For 13 crystals of space group Fd-3m, density and mean nearest-neighbour distance were calculated with PET-MAD-S 1.6 using UPET. The results are listed below. The mean atomic mass is not a calculated result. It follows from the formula.

```
crystal   density (g/cm³)  mean nearest-neighbour distance (Å)  mean atomic mass (u)
ZrHfC2               9.50                                2.337                  73.4
MgHgTe2              7.17                                3.006                 120.0
CsW2C6               5.11                                2.257                  63.6
Nb                   8.28                                2.859                  92.9
LiTl                 8.00                                3.054                 105.7
Ti2Ni                5.77                                2.519                  51.5
Cu                   8.69                                2.479                  63.5
CO2                  2.33                                1.366                  14.7
La2Zr2O7             6.04                                2.166                  52.0
SiO2                 1.97                                1.602                  20.0
TiW                 11.92                                2.757                 115.9
Pb2Sb2O7             8.28                                2.105                  70.0
LiZn                 4.21                                2.645                  36.2
```

- The largest mean nearest-neighbour distance in the table belongs to LiTl at 3.054 Å, the smallest to CO2 at 1.366 Å.
- Mean atomic mass and mean nearest-neighbour distance tend to rise together: where mean atomic mass is higher, mean nearest-neighbour distance is usually larger.
- Pb2Sb2O7 and LiZn do not fit this pattern. Mean atomic mass is higher for Pb2Sb2O7 (70.0 u against 36.2 u), while its mean nearest-neighbour distance is smaller (2.105 Å against 2.645 Å).